# Volume per atom, density and band gap, computed for crystals of three elements

Values of volume per atom, density and band gap for 10 crystals of three elements are given below. They were computed with VASP using PBEsol.

| crystal | volume per atom (Å³) | density (g/cm³) | band gap (eV) |
|---|---|---|---|
| KMgF3 (R-3m) | 12.66 | 3.16 | 7.05 |
| KB3H8 (Cmcm) | 9.49 | 1.16 | 5.47 |
| H8C2O (P1) | 8.87 | 0.82 | 4.92 |
| Al3GaO6 (Cm) | 9.65 | 4.24 | 3.70 |
| CsPb2Br5 (I4/mcm) | 33.46 | 5.87 | 3.00 |
| TlAsF4 (P4/mmm) | 14.80 | 6.64 | 2.53 |
| AlGa7N8 (P3m1) | 11.24 | 5.79 | 2.15 |
| ZnGeP2 (I-42d) | 19.71 | 4.21 | 1.13 |
| Mg9BiSb5 (P31m) | 26.06 | 4.40 | 0.14 |
| GaIn3N4 (Pm) | 14.39 | 6.78 | 0.00 |

The largest value of band gap belongs to KMgF3 (7.05 eV), the smallest to GaIn3N4 (0.00 eV). A larger band gap mostly goes with a lower density. The tendency does not hold for CsPb2Br5 compared with ZnGeP2. Although CsPb2Br5 has the larger band gap (3.00 eV, against 1.13 eV for ZnGeP2), its density of 5.87 g/cm³ is higher than the 4.21 g/cm³ of ZnGeP2.

Measured band gaps are usually larger than those obtained with PBEsol.